Results for crystals of space group Pbam that contain selenium: band gaps

For 6 crystals of space group Pbam that contain selenium, the band gaps were calculated with PBEsol. The calculations were performed with Quantum ESPRESSO 7.5, and the results are collected in the table. The column for the mean atomic mass contains no calculated results, since this quantity is determined by the formula.

```
crystal       band gap (eV)  mean atomic mass (u)
Nb2Pd3Se8             0.443                  87.4
V2Se5                 0.000                  71.0
Se                    0.000                  79.0
Al2Ga2Bi2Se9          0.446                  88.1
Ti9Se2                0.000                  53.5
Cs2HgSe2              1.898                 124.9
```

In general, a higher mean atomic mass is accompanied by a larger band gap.